# Crystals that contain mercury: computed minimum optical phonon frequency, density of states near the Fermi level and density

Below are the minimum optical phonon frequency, density of states near the Fermi level and density of 6 crystals that contain mercury. These were computed, not measured. We used PBE as run in GPAW. No calculation was needed for the mean atomic mass. The formula fixed it.

| crystal | structure | min. optical phonon at Γ (cm⁻¹) | DOS within 0.2 eV of the Fermi level (states/eV per atom) | mean atomic mass (u) | density (g/cm³) |
|---|---|---|---|---|---|
| RbHgBr3 | cubic perovskite | 11.9 | 0.128 | 105.15 | 4.8 |
| NaAuHg | P-6m2 | 38.6 | 0.298 | 140.18 | 10.0 |
| MnHgS2 | P3m1 | 39.6 | 0.035 | 79.91 | 5.4 |
| HgSnSe2 | R-3m | 57.7 | 0.373 | 119.31 | 7.7 |
| LiMgHgPd | F-43m | 116.3 | 0.358 | 84.56 | 8.1 |
| Li3Hg | Fm-3m | 160.8 | 0.421 | 55.35 | 5.2 |

The highest minimum optical phonon frequency belonged to Li3Hg. It came to 160.8 cm⁻¹. The lowest belonged to RbHgBr3, at 11.9 cm⁻¹. A higher minimum optical phonon frequency generally went with a higher density of states near the Fermi level. This was a tendency, not a strict rule. Compare MnHgS2 with RbHgBr3. The minimum optical phonon frequency of MnHgS2 was 39.6 cm⁻¹, that of RbHgBr3 was 11.9 cm⁻¹. The density of states near the Fermi level came to 0.035 states/eV per atom and 0.128 states/eV per atom. So the density of states near the Fermi level of MnHgS2 was lower, against the tendency.

PBE tends to overestimate volumes a little. The densities are then a little too low.